**On the electron affinity, band gap and ionisation energy of sheets that contain iodine**

Using GPAW 26.7.0 with PBEsol+D3(BJ), we computed electron affinity, band gap and ionisation energy for 7 sheets that contain iodine. The values follow. These calculations use structures relaxed with PBE+D3(BJ).

```
crystal	form	electron affinity (eV)	band gap (eV)	ionisation energy (eV)
Li4I2O	2 layers	1.5	4.475	6.012
CdI2	single layer	3.6	2.570	6.199
BiI3	4 layers	3.8	2.301	6.106
PbI2	3 layers	4.0	2.227	6.194
LiIO4	2 layers	6.2	2.166	8.323
MgHgI4	single layer	4.2	1.970	6.181
SbAsI6	2 layers	3.8	1.931	5.740
```

- A larger electron affinity mostly goes with a smaller band gap.
- Compared with SbAsI6, LiIO4 has a larger electron affinity (6.2 eV, 3.8 eV) and still a larger band gap (2.166 eV, 1.931 eV).
- The largest electron affinity belongs to LiIO4 (6.2 eV), the smallest to Li4I2O (1.5 eV).